## Band gap, bulk modulus and formation energy of crystals that contain lutetium

Calculations with PBEsol in the unnamed plane-wave code gave the band gap, bulk modulus and formation energy listed here for 8 crystals that contain lutetium.

| crystal | structure | band gap (eV) | bulk modulus (GPa) | formation energy (eV/atom) |
|---|---|---|---|---|
| LuAl3 | P6_3/mmc | 0.000 | 81 | -0.40 |
| LuYF6 | P2/m | 6.938 | 88 | -4.05 |
| LuY2ScO6 | Cm | 3.904 | 129 | -3.52 |
| LuYSi2O7 | C2 | 4.735 | 148 | -3.29 |
| Lu3YO6 | R3 | 4.092 | 158 | -3.58 |
| Lu3AlO6 | R-3 | 4.266 | 172 | -3.47 |
| LuGaO3 | P6_3cm | 2.754 | 177 | -2.80 |
| Lu2AlGaB8 | Amm2 | 0.000 | 180 | -0.42 |

Of all entries, LuAl3 has the highest formation energy (-0.40 eV/atom) and LuYF6 the lowest (-4.05 eV/atom). Across the table, the formation energy tends to be lower in crystals whose band gap is larger. Compare LuYSi2O7 and LuY2ScO6: the band gap is 4.735 eV for LuYSi2O7 and 3.904 eV for LuY2ScO6, while the formation energy is -3.29 eV/atom and -3.52 eV/atom. So the crystal with the larger band gap here has the higher formation energy. The 3 crystals that contain aluminium have a mean formation energy of -1.43 eV/atom, the others one of -3.45 eV/atom.